Crystals of three elements: calculated band gaps

This table collects calculated band gaps for 8 crystals of three elements, obtained with r2SCAN in GPAW. Structure relaxation had been done separately with PBEsol. The mean atomic mass follows from the chemical formula alone.

| crystal | structure | mean atomic mass (u) | band gap (eV) |
|---|---|---|---|
| SnSiO4 | C222_1 | 35.13 | 3.708 |
| Fe2CoNi | Pmma | 57.33 | 0.000 |
| MnInNi2 | Heusler | 71.79 | 0.000 |
| KLiTe | P6_3/mmc | 57.88 | 3.074 |
| Cu4Br3Cl | P-43m | 66.17 | 0.967 |
| Al3AsP2 | I-4m2 | 36.30 | 1.835 |
| ZrInCu2 | Heusler | 83.28 | 0.000 |
| CaZn2P2 | P-3m1 | 46.56 | 1.108 |

In general, the mean atomic mass is lower where the band gap is larger. KLiTe and CaZn2P2 are one exception to this tendency: KLiTe has the larger band gap (3.074 eV against 1.108 eV), yet its mean atomic mass is higher (57.88 u against 46.56 u).